Single layers: effective electron mass and electron affinity

For 10 single layers, we calculated the effective electron mass and electron affinity with r2SCAN in VASP 6.6.1, and the results are collected in the table below. All calculations were performed on structures relaxed beforehand with PBEsol.

| crystal | electron mass (mₑ) | electron affinity (eV) |
|---|---|---|
| Sn2TeSe | 0.10 | 3.34 |
| Bi4Sb2Te9 | 0.11 | 4.24 |
| GeSnSb4Se8 | 0.13 | 4.70 |
| Bi4Sb2Te3S6 | 0.16 | 4.75 |
| ZrHfSe4 | 0.34 | 5.08 |
| Bi4Sb2S9 | 0.17 | 5.13 |
| Zr3HfSe6S2 | 0.34 | 5.22 |
| Zr8TeSe3S12 | 0.44 | 5.26 |
| ZrMo2O8 | 0.66 | 5.50 |
| HfSn3Se6S2 | 0.31 | 5.80 |

Crystals with a larger electron affinity tend to have a larger effective electron mass as well. Exceptions do occur. HfSn3Se6S2 has a larger electron affinity than Zr8TeSe3S12 (5.80 eV against 5.26 eV), yet its effective electron mass is smaller (0.31 mₑ against 0.44 mₑ). At 0.66 mₑ, the effective electron mass of ZrMo2O8 is the largest in the table. That of Sn2TeSe, 0.10 mₑ, is the smallest. Separating the 4 crystals that contain zirconium from the rest gives mean effective electron masses of 0.45 mₑ and 0.16 mₑ, respectively.